### Mean nearest-neighbour distance, effective electron mass, density and band gap of crystals of space group Cm that contain nitrogen

Calculated values of mean nearest-neighbour distance, effective electron mass, density and band gap for 15 crystals of space group Cm that contain nitrogen follow. All runs used r2SCAN in VASP.

```
crystal     mean nearest-neighbour distance (Å)  electron mass (mₑ)  density (g/cm³)  band gap (eV)
CdGe2SnN4                                  1.93                0.45             6.58           0.45
CaMgMo2N6                                  1.82                0.83             4.04           0.49
AlB3AsPN2                                  1.72                0.95             2.72           0.49
Ga4N3F3                                    1.93                0.20             5.63           0.93
Y3Sc2BN6                                   2.02                0.48             4.79           0.94
Y2ScInN4                                   2.32                0.39             6.09           1.38
YScIn2N4                                   2.30                0.18             6.76           1.61
B6PN5                                      1.60                0.44             3.36           1.68
Sc3B5N8                                    1.58                1.29             3.30           2.14
Sc3AlB2N6                                  1.72                1.58             3.46           2.47
Al2InBN4                                   1.77                0.29             4.65           2.54
AlBN2                                      1.58                0.75             3.16           2.78
Al3B5N8                                    1.64                0.40             3.40           3.84
AlGaB2N4                                   1.67                0.62             4.36           4.48
GaInH6N2F6                                 1.47                0.55             3.50           5.59
```

GaInH6N2F6 has the largest band gap in the table (5.59 eV), and CdGe2SnN4 has the smallest (0.45 eV). Crystals with a larger mean nearest-neighbour distance mostly have a smaller band gap. One exception: YScIn2N4 has a larger mean nearest-neighbour distance than AlB3AsPN2 (2.30 Å against 1.72 Å), while its band gap is larger (1.61 eV against 0.49 eV). Another pair runs against the tendency: Y2ScInN4 has the larger mean nearest-neighbour distance (2.32 Å, against 1.93 Å for CdGe2SnN4) but the larger band gap (1.38 eV, against 0.45 eV). Averaged over the 3 crystals that contain gallium, the band gap is 3.67 eV. The remaining crystals average 1.73 eV.